## Change in volume per atom and distance to the site's neighbours for antimony-doped crystals that contain sulfur

We calculated the change in volume per atom and distance to the site's neighbours of 8 antimony-doped crystals that contain sulfur with PET-MAD-S 1.6+D3(BJ), using UPET. The values are collected below.

```
crystal    crystal structure                                                                defect  change in volume (%)  mean distance to neighbours (Å)
Sn3Se4S2                  Cm                                            Sb-doped, cell of 27 atoms                  0.41                             2.92
TiS2               CdI2 type                                            Sb-doped, cell of 27 atoms                  0.32                             2.84
Mo2TeSe2S               P3m1  Sb-doped, +1.6% biaxial strain in the (0001) plane, cell of 24 atoms                  0.91                             2.78
WMoSe2S2                 R3m                                            Sb-doped, cell of 24 atoms                  3.21                             2.74
HfSeS                  P-3m1                                            Sb-doped, cell of 24 atoms                  1.28                             2.73
CdHgSeS                  R3m    Sb-doped, −3% biaxial strain in the (0001) plane, cell of 28 atoms                  2.30                             2.69
WMoS4                  P-6m2                                            Sb-doped, cell of 24 atoms                  3.31                             2.54
CoAsS                  P2_13                                            Sb-doped, cell of 24 atoms                  1.99                             2.42
```

Across the table the distance to the site's neighbours ranges from 2.42 Å for Sb-doped CoAsS to 2.92 Å for Sb-doped Sn3Se4S2. The change in volume per atom mostly runs against the distance to the site's neighbours. A crystal whose distance to the site's neighbours is larger usually has a smaller change in volume per atom. Compare Sb-doped WMoSe2S2 and Sb-doped CoAsS: the distance to the site's neighbours of Sb-doped WMoSe2S2 is larger (2.74 Å against 2.42 Å), while its change in volume per atom of 3.21 % is larger than the 1.99 % of Sb-doped CoAsS. Sb-doped WMoSe2S2 and Sb-doped HfSeS are almost equal in distance to the site's neighbours, 2.74 Å and 2.73 Å, while the change in volume per atom is 3.21 % for Sb-doped WMoSe2S2 and 1.28 % for Sb-doped HfSeS.